# Minimum direct gap and volume per atom of crystals that contain aluminium

For 11 crystals that contain aluminium, minimum direct gap and volume per atom were computed using PBEsol in GPAW, and the results are collected below.

| crystal | minimum direct gap (eV) | volume per atom (Å³) |
|---|---|---|
| Al2InSb2As (Cm) | 0.58 | 28.44 |
| AlInAs2 (I-42d) | 0.75 | 25.29 |
| YAlSe3 (R32) | 1.17 | 24.17 |
| Al8As7P (Pmm2) | 1.31 | 22.64 |
| Al5CuSe8 (F-43m) | 0.74 | 20.74 |
| AlAsO4 (P3_221) | 4.01 | 13.92 |
| Ba2TaAlO6 (P4/mmm) | 1.27 | 12.82 |
| Y2ScAlO6 (P4/mmm) | 2.35 | 11.27 |
| LaAl2BiO6 (R32) | 2.75 | 10.83 |
| AlH2F (P4/mmm) | 3.77 | 10.56 |
| GaAlN2 (R-3m) | 2.72 | 8.97 |

The minimum direct gap ranges from 0.58 eV for Al2InSb2As to 4.01 eV for AlAsO4. Crystals with a larger minimum direct gap mostly have a smaller volume per atom, though not in every case. Not every pair fits. AlAsO4 has 4.01 eV for the minimum direct gap and GaAlN2 has 2.72 eV, but the volume per atom of AlAsO4 (13.92 Å³) is larger than that of GaAlN2 (8.97 Å³). Here too the tendency breaks down. With 1.17 eV, YAlSe3 has a larger minimum direct gap than Al5CuSe8 (0.74 eV). Its volume per atom of 24.17 Å³ is nonetheless larger than the 20.74 Å³ found for Al5CuSe8.